Calculated values of mean nearest-neighbour distance and work function are reported here for 8 films that contain palladium. They were obtained with GPAW 26.7.0 at the LDA level.

```json
[
  {"crystal": "CoPd(10-10)", "crystal structure": "P-3m1", "film": "6.8 Å", "mean nearest-neighbour distance (Å)": 2.4357, "work function (eV)": 5.4},
  {"crystal": "Rb2PdTe2(100)", "crystal structure": "Immm", "film": "6.0 Å", "mean nearest-neighbour distance (Å)": 2.9127, "work function (eV)": 3.3},
  {"crystal": "Al4Cu2AgPd(110)", "crystal structure": "–", "film": "8 Å, Pd at the surface", "mean nearest-neighbour distance (Å)": 2.5175, "work function (eV)": 4.7},
  {"crystal": "Li2AgPd(110)", "crystal structure": "Heusler", "film": "4.2 Å", "mean nearest-neighbour distance (Å)": 2.6301, "work function (eV)": 3.7},
  {"crystal": "PdPtSe2S2(010)", "crystal structure": "P2_1/c", "film": "8.3 Å", "mean nearest-neighbour distance (Å)": 2.2956, "work function (eV)": 5.4},
  {"crystal": "ZnPd(11-20)", "crystal structure": "R-3m", "film": "7.1 Å", "mean nearest-neighbour distance (Å)": 2.5193, "work function (eV)": 4.7},
  {"crystal": "NiPdSiGe(010)", "crystal structure": "Pmn2_1", "film": "11.1 Å", "mean nearest-neighbour distance (Å)": 2.3355, "work function (eV)": 5.0},
  {"crystal": "NiPdSi2(010)", "crystal structure": "Pmn2_1", "film": "10.7 Å", "mean nearest-neighbour distance (Å)": 2.3112, "work function (eV)": 4.9}
]
```

In most cases, a crystal whose work function is larger has a mean nearest-neighbour distance that is smaller. A comparison of CoPd(10-10) and NiPdSi2(010) runs against this tendency. CoPd(10-10) has the larger work function of the two (5.4 eV against 4.9 eV), while its mean nearest-neighbour distance (2.4357 Å) is larger than that of NiPdSi2(010) (2.3112 Å).